### Maximum atomic spin moments across crystals that contain gadolinium

This brief covers 8 crystals that contain gadolinium. The maximum atomic spin moments in the table come from my PW91 calculations in FLEUR MaX-R8.1. Structures had been relaxed with PBEsol prior to these runs. The column for mean atomic mass is derived from each formula, not computed.

```
crystal  structure  max. spin moment of an atom (μB)  mean atomic mass (u)
LiGdAl3       I4mm                              7.00                 49.03
GdAl3Ni       I4mm                              6.99                 59.38
GdAl3Cu       I4mm                              6.98                 60.35
GdAl3Ag       I4mm                              6.97                 69.21
GdAl3Au       I4mm                              6.95                 87.03
LiGdSe2       R-3m                              6.92                 80.53
Gd2CuO4     I4/mmm                              6.89                 63.15
Gd2O3        P-3m1                              6.88                 72.50
```

I see a tendency for a higher mean atomic mass to go with a smaller maximum atomic spin moment. It is not without exceptions. GdAl3Au and Gd2CuO4 do not fit the tendency. With 87.03 u against 63.15 u, GdAl3Au has the higher mean atomic mass, while its maximum atomic spin moment of 6.95 μB is larger than the 6.89 μB of Gd2CuO4. Down the group, the maximum atomic spin moment drops step by step: GdAl3Cu 6.98 μB, GdAl3Ag 6.97 μB, GdAl3Au 6.95 μB.